# On the density of states near the Fermi level, formation energy and density of crystals of space group F-43m

Calculations with r2SCAN in the unnamed code gave the density of states near the Fermi level, formation energy and density listed here for 17 crystals of space group F-43m. The mean atomic mass came from the formula, not from the calculations.

<table>
<tr><th>crystal</th><th>DOS within 0.2 eV of the Fermi level (states/eV per atom)</th><th>formation energy (eV/atom)</th><th>mean atomic mass (u)</th><th>density (g/cm³)</th></tr>
<tr><td>TiAlCuIr</td><td>0.8</td><td>−0.725</td><td>82.7</td><td>9.9</td></tr>
<tr><td>TiVIrMo</td><td>0.3</td><td>−0.594</td><td>96.7</td><td>11.1</td></tr>
<tr><td>Li2AuBi</td><td>0.1</td><td>−0.468</td><td>105.0</td><td>9.1</td></tr>
<tr><td>CaAu5</td><td>0.3</td><td>−0.444</td><td>170.8</td><td>14.4</td></tr>
<tr><td>ZrNi4Sn</td><td>0.9</td><td>−0.358</td><td>74.1</td><td>9.1</td></tr>
<tr><td>AlNiCu2</td><td>0.4</td><td>−0.270</td><td>53.2</td><td>7.6</td></tr>
<tr><td>CaLaMg4</td><td>0.6</td><td>−0.136</td><td>46.0</td><td>2.7</td></tr>
<tr><td>TaNbRuW</td><td>0.4</td><td>−0.127</td><td>139.7</td><td>14.4</td></tr>
<tr><td>Fe2CoGe</td><td>0.7</td><td>−0.101</td><td>60.8</td><td>8.8</td></tr>
<tr><td>NbVMo2</td><td>0.7</td><td>−0.080</td><td>83.9</td><td>9.0</td></tr>
<tr><td>InCu4Au</td><td>0.4</td><td>−0.030</td><td>94.3</td><td>11.2</td></tr>
<tr><td>AlNiWMo</td><td>0.8</td><td>−0.022</td><td>91.4</td><td>10.7</td></tr>
<tr><td>NiCu2Sn</td><td>0.4</td><td>−0.008</td><td>76.1</td><td>9.4</td></tr>
<tr><td>TaAlWMo</td><td>1.0</td><td>0.047</td><td>121.9</td><td>12.6</td></tr>
<tr><td>TiAlCuW</td><td>0.8</td><td>0.084</td><td>80.6</td><td>9.1</td></tr>
<tr><td>Au5Sn</td><td>0.5</td><td>0.116</td><td>183.9</td><td>15.5</td></tr>
<tr><td>Fe2PtPb</td><td>0.5</td><td>0.189</td><td>128.5</td><td>13.4</td></tr>
</table>

The lowest density in the table belonged to CaLaMg4 (2.7 g/cm³), the highest to Au5Sn (15.5 g/cm³). A higher mean atomic mass tended to go with a higher density. A counterexample was Li2AuBi compared with TiAlCuIr. Its mean atomic mass of 105.0 u exceeded the 82.7 u of TiAlCuIr, but its density of 9.1 g/cm³ was lower than the 9.9 g/cm³ of TiAlCuIr. Li2AuBi was less dense than TiAlCuIr although its atoms were heavier, because they took up more room (19.2 Å³ per atom against 13.9 Å³). For the crystals that contain gold, 4 in all, the mean density came to 12.6 g/cm³. The others averaged 9.8 g/cm³.

The calculations gave no answer on whether each of these crystals can be made. Some have been described only on paper.